For 9 crystals of the CsCl type, the volume per atom and density were calculated with the unnamed code at the PBE level and are given in the table. The mean atomic mass given in the table is obtained from the formula, not from the calculations.

| crystal | volume per atom (Å³) | mean atomic mass (u) | density (g/cm³) |
|---|---|---|---|
| RePb | 19.18 | 197 | 17.0 |
| TaN | 10.41 | 97 | 15.5 |
| CuPd | 13.70 | 85 | 10.3 |
| CsRu | 24.26 | 117 | 8.0 |
| SiBr | 21.84 | 54 | 4.1 |
| BaSc | 38.28 | 91 | 4.0 |
| CsB | 32.10 | 72 | 3.7 |
| RbCd | 47.67 | 99 | 3.4 |
| NaBe | 19.35 | 16 | 1.4 |

- Crystals with a higher density mostly have a smaller volume per atom.
- BaSc has a higher density than NaBe (4.0 g/cm³ against 1.4 g/cm³), but its volume per atom is larger (38.28 Å³ against 19.35 Å³).
- BaSc is the denser of the two even though its volume per atom is larger. The reason is that its atoms are heavier on average, 91 u against 16 u for NaBe.
- The largest volume per atom in the table is that of RbCd, 47.67 Å³, and the smallest is that of TaN, 10.41 Å³.